The following table collects the effective hole mass and minimum direct gap for 7 crystals that contain gallium. Every entry comes from a calculation with r2SCAN in VASP 6.6.1.

| crystal | structure | hole mass (mₑ) | minimum direct gap (eV) |
|---|---|---|---|
| AlGa6Sb7 | Imm2 | 0.08 | 0.6 |
| ScAl2GaO6 | P-3m1 | 0.91 | 4.1 |
| Y2Sc2Ga2InN7 | Imm2 | 0.47 | 1.6 |
| Al2GaB3P6 | P3m1 | 0.37 | 1.1 |
| GaAl3As4 | Cm | 0.27 | 1.5 |
| AlGa5Sb6 | P3m1 | 0.07 | 0.5 |
| GaSnBO4 | Pnma | 1.79 | 3.5 |

Of all the crystals listed, ScAl2GaO6 has the largest minimum direct gap, 4.1 eV, while AlGa5Sb6 has the smallest, 0.5 eV. As a rule, minimum direct gap and effective hole mass move together in this table. A larger minimum direct gap tends to come with a larger effective hole mass, though not in every case. An exception appears with ScAl2GaO6 and GaSnBO4. Although ScAl2GaO6 has the larger minimum direct gap (4.1 eV against 3.5 eV), its effective hole mass of 0.91 mₑ is smaller than the 1.79 mₑ of GaSnBO4.